## Results for crystals of space group Pmm2: longitudinal speed of sound and mean nearest-neighbour distance

We start with 8 crystals of space group Pmm2. Their longitudinal speed of sound and mean nearest-neighbour distance were calculated with MACE-MPA-0 in MACE 0.3.16, and the table shows the results. The mean atomic mass was not obtained from the calculations but simply worked out from each formula.

```
crystal        longitudinal speed of sound (km/s)  mean atomic mass (u)  mean nearest-neighbour distance (Å)
Co6NiPd                                       5.8                 64.84                                 2.47
RbLiTa2O6                                     5.7                 55.03                                 2.04
LaCeAu2Bi2Sb2                                 3.1                166.81                                 3.11
Cu3Ag3Sn2                                     3.5                 93.96                                 2.78
FeNiCuPd                                      5.3                 71.13                                 2.58
TaVCN                                         6.5                 64.48                                 2.16
TiTa2NbSi8                                    6.6                 60.61                                 2.51
Co3Ag3Sn2                                     3.7                 92.23                                 2.65
```

Crystals with a larger mean nearest-neighbour distance tend to have a higher mean atomic mass as well, although the trend is not strict. One exception is worth pointing out: TiTa2NbSi8 has a larger mean nearest-neighbour distance than Co6NiPd (2.51 Å against 2.47 Å), but its mean atomic mass is lower, 60.61 u compared with 64.84 u. At one end of the range is LaCeAu2Bi2Sb2, whose mean nearest-neighbour distance is largest in the table at 3.11 Å, and at the other end is RbLiTa2O6, whose mean nearest-neighbour distance is smallest, at 2.04 Å.